**Effective hole mass, effective electron mass and band gap of crystals that contain sulfur**

The values in the table are computed ones: the effective hole mass, effective electron mass and band gap of 9 crystals that contain sulfur, from optB88-vdW runs in SIESTA. Before these calculations, the structures had already been relaxed with r2SCAN+D3(BJ). The mean atomic mass is not a calculated property here. It is taken straight from the composition given by the formula.

```
crystal           hole mass (mₑ)  mean atomic mass (u)  electron mass (mₑ)  band gap (eV)
In3Se2S (Cm)               0.182                  89.1               0.097           0.51
GaIn3Se3S (P3m1)           0.182                  85.4               0.099           0.51
GaInS2 (P6_3mc)            0.337                  62.2               0.164           1.03
HfSnSe2S2 (P3m1)           0.324                  86.5               0.413           0.65
ZrSnSe2S2 (P3m1)           0.320                  72.0               0.438           0.57
PtSn2S6 (C2/m)             0.644                  69.4               0.450           1.23
HfSeS (C2/m)               0.298                  96.5               0.568           0.77
HfSeS (P2_1/m)             0.295                  96.5               0.728           0.75
HC5SIO (P2_1/c)            1.481                  26.2               2.875           1.00
```

The effective hole mass and the band gap broadly move together here. Where the effective hole mass is larger, the band gap is mostly larger too. An example that breaks the trend is HfSnSe2S2, which has a larger effective hole mass than HfSeS (C2/m) (0.324 mₑ and 0.298 mₑ) but a band gap that is smaller (0.65 eV and 0.77 eV).